# Maximum atomic spin moments computed for crystals that contain gallium

Listed below are 13 crystals that contain gallium with their maximum atomic spin moments, as calculated with LDA in FLEUR. Before these calculations, all structures had been relaxed using PBE. Mean atomic masses were taken from the composition given by each formula and were not part of the calculated results.

```
crystal	mean atomic mass (u)	max. spin moment of an atom (μB)
GaRu3 (P6_3/mmc)	93.23	0.00
GaNi3 (Cu3Au type)	61.45	0.24
MnGa4 (Im-3m)	66.77	0.86
GaInCo2Cu2 (P-6m2)	71.58	0.93
Mn6AlGaC2 (Fm-3m)	45.04	1.19
Mn6GaSn (P-6m2)	64.76	1.30
MnGaGe (P4/nmm)	65.76	1.78
Mn2Al2GaGe (P4mm)	51.03	1.91
Mn2AlGa2 (Cmmm)	55.26	2.39
MnGa (P4/mmm)	62.33	2.42
MnGa (CsCl type)	62.33	2.75
Ga2Fe3Co3Rh2 (P4mm)	68.96	2.87
NaEuGa6 (P4/mmm)	74.16	6.61
```

The maximum atomic spin moment ranged from 0.00 μB for GaRu3 to 6.61 μB for NaEuGa6. Sorting the crystals by maximum atomic spin moment left their values of mean atomic mass without any clear pattern.